For 13 sheets that contain sulfur, the table gives the interlayer binding energy, mean nearest-neighbour distance and layer spacing as we calculate them with PBE+D3(BJ), using VASP 6.6.1.

```
crystal,form,binding energy of the two layers (J/m²),mean nearest-neighbour distance (Å),layer spacing (Å)
GeSeS,"turned 180°, S over Se",0.224,2.48,6.578
ZrSeS,"turned 180°, Se over S",0.276,2.60,6.467
HfTeS,"parallel, Te over S",0.278,2.65,6.875
BeSiCS,"turned 180°, S over C",0.279,1.89,6.548
GaS,"turned 180°, S over a hollow",0.288,2.34,7.696
Ga2SeS,"turned 180°, Se over Ga",0.288,2.41,7.881
GaInS2,"parallel, S over a hollow",0.288,2.44,7.897
SiSnCS,"turned 180°, Sn over Sn",0.360,2.01,7.076
HfSeS,"turned 180°, S over S",0.365,2.58,6.032
WSeS,"parallel, Se over S",0.370,2.45,6.843
NbSO,"parallel, O over a hollow",0.452,2.22,5.477
TaS2,"parallel, S over a hollow",0.521,2.47,5.980
MoSeS,"parallel, Se over a hollow",0.530,2.45,6.165
```

The mean nearest-neighbour distance is largest for HfTeS, at 2.65 Å, and smallest for BeSiCS, at 1.89 Å. For these crystals, the mean nearest-neighbour distance tells us little about the interlayer binding energy: the two show no clear relation. The mean nearest-neighbour distance of GeSeS is 2.48 Å and that of MoSeS is 2.45 Å, almost the same, yet the interlayer binding energy differs clearly, 0.224 J/m² against 0.530 J/m².